### Point defects in crystals that contain tungsten: defect formation energy and maximum shift of a host atom

For 14 point defects in crystals that contain tungsten, the table gives the defect formation energy and maximum shift of a host atom that Quantum ESPRESSO 7.5 yields at the rev-vdW-DF2 level.

```
crystal     crystal structure                                                                             defect  defect formation energy (eV)  max. shift of a host atom (Å)
NbW2MoSe8               P-6m2                                                 Mo-on-W antisite, cell of 36 atoms                          −0.4                           0.01
TaWMo2S8                 P3m1                                          S vacancy (site 2 of 8), cell of 35 atoms                           3.2                           0.05
WMoTeSe3                 P3m1                                  Se-on-Te antisite (next to 3 W), cell of 36 atoms                          −1.0                           0.05
WMoS4                   P-6m2  S vacancy (next to 3 W), −1% biaxial strain in the (0001) plane, cell of 23 atoms                           3.1                           0.06
WMo2Se2S4                P3m1                                        Se vacancy (next to 3 Mo), cell of 35 atoms                           2.7                           0.06
TiWSe4                  P-6m2                                         Se vacancy (next to 3 W), cell of 23 atoms                           3.5                           0.08
WMo3Te6Se2               Pmm2                                                   H interstitial, cell of 25 atoms                           0.5                           0.08
WMoTe2S2                 P3m1                                                  Li interstitial, cell of 25 atoms                          −1.2                           0.09
WMo3Te2Se6               P3m1                                  Te-on-Se antisite (site 3 of 6), cell of 36 atoms                           0.7                           0.10
NbW3SeS7                 P3m1                                          W vacancy (site 1 of 3), cell of 35 atoms                           5.2                           0.13
W2TeS3                   P3m1                                   Te-on-W antisite (next to 6 S), cell of 24 atoms                           5.6                           0.15
TaWSe4                  P-6m2                                   W-on-Se antisite (next to 3 W), cell of 24 atoms                           5.0                           0.20
WS2                  P6_3/mmc                                                   W interstitial, cell of 25 atoms                           6.6                           0.97
WMoTe2Se2               P-6m2                                                   W interstitial, cell of 25 atoms                           4.3                           1.20
```

Crystals with a larger maximum shift of a host atom mostly have a higher defect formation energy as well. One exception involves the Li interstitial in WMoTe2S2 and the S vacancy in TaWMo2S8. The maximum shift of a host atom of the Li interstitial in WMoTe2S2 is larger (0.09 Å against 0.05 Å), but its defect formation energy is lower (−1.2 eV against 3.2 eV).

A similar exception appears for the W interstitial in WMoTe2Se2 and the Te-on-W antisite in W2TeS3: the maximum shift of a host atom of the W interstitial in WMoTe2Se2 is larger than that of the Te-on-W antisite in W2TeS3 (1.20 Å against 0.15 Å), but the defect formation energy of the W interstitial in WMoTe2Se2 is lower (4.3 eV against 5.6 eV). The table places the W interstitial in WS2 at the top in defect formation energy, with 6.6 eV, and the Li interstitial in WMoTe2S2 at the bottom, with −1.2 eV. Splitting the table, we find a mean defect formation energy of 1.3 eV for the 9 crystals that contain molybdenum and of 5.2 eV for all others.

Defect energies refer to neutral defects, with atoms exchanged with the pure elements.